Results for crystals that contain beryllium: band gaps

This table covers 7 crystals that contain beryllium. Their band gaps come from WC calculations run in FLEUR. All calculations use structures previously relaxed with PBE. Unlike the other columns, the mean atomic mass follows directly from the formula.

| crystal | mean atomic mass (u) | band gap (eV) |
|---|---|---|
| ZnBeO2 (Cm) | 27 | 2.56 |
| BePdF6 (R-3) | 29 | 1.48 |
| Be5Al4Fe2 (C2/m) | 24 | 0.00 |
| La2BeSnO6 (R-3) | 50 | 3.66 |
| ZnBeO2 (P3m1) | 27 | 2.08 |
| Be12Pt (I4/mmm) | 23 | 0.00 |
| Be12Ni (I4/mmm) | 13 | 0.00 |

Of the crystals listed, 3 contain oxygen. Their mean band gap is 2.77 eV, while that of the others is 0.37 eV. The mean atomic mass and the band gap mostly rise together across the table. BePdF6 and ZnBeO2 (Cm) run against this tendency: BePdF6 has the higher mean atomic mass (29 u against 27 u), yet its band gap is smaller, 1.48 eV against 2.56 eV.

WC usually gives band gaps below the measured values.